## Films that contain iron, calculated net spin moment per atom, density of states near the Fermi level and work function

Values of net spin moment per atom, density of states near the Fermi level and work function for 13 films that contain iron follow. They were calculated with revPBE in SIESTA 5.4.2. Geometries come from a prior relaxation with PBE.

| crystal | crystal structure | film | net moment per atom (μB) | DOS within 0.2 eV of the Fermi level (states/eV per atom) | work function (eV) |
|---|---|---|---|---|---|
| Fe5Ni9Pd6(111) | – | 10 Å, Pd at the surface | 1.1 | 0.759 | 4.862 |
| Fe5Ni9Pt6(111) | – | 10 Å, Pt at the surface | 1.1 | 0.741 | 5.129 |
| FeNi3(111) | – | 10 Å, Ni at the surface | 1.2 | 0.815 | 4.566 |
| Fe7Os2C3(100) | – | 8 Å, Os at the surface | 1.3 | 0.944 | 4.726 |
| Fe7Ru2C3(100) | – | 8 Å, Ru at the surface | 1.4 | 0.862 | 3.776 |
| Fe7Co2C3(100) | – | 8 Å, Co at the surface | 1.5 | 0.866 | 3.719 |
| Fe5Co6Ni9(111) | – | 10 Å, Co at the surface | 1.5 | 0.907 | 4.615 |
| CrFeCoSi(110) | F-43m | 4.0 Å | 1.6 | 1.029 | 4.356 |
| Fe3C(100) | – | 8 Å, Fe at the surface | 1.6 | 0.861 | 3.543 |
| FePd(11-20) | R-3m | 9.5 Å | 1.7 | 0.903 | 3.980 |
| Fe2CoNi(110) | P4/mmm | 8.2 Å | 2.0 | 0.711 | 4.404 |
| FeCo(110) | CsCl type | 12.1 Å | 2.3 | 0.564 | 4.393 |
| Fe4Ni(001) | I4/mmm | 21.3 Å | 2.3 | 0.941 | 3.220 |

Where the net spin moment per atom is larger, the work function is mostly smaller. The trend does not hold for Fe2CoNi(110) and Fe7Co2C3(100). Fe2CoNi(110) has the larger net spin moment per atom, 2.0 μB against 1.5 μB, but its work function is larger, 4.404 eV against 3.719 eV.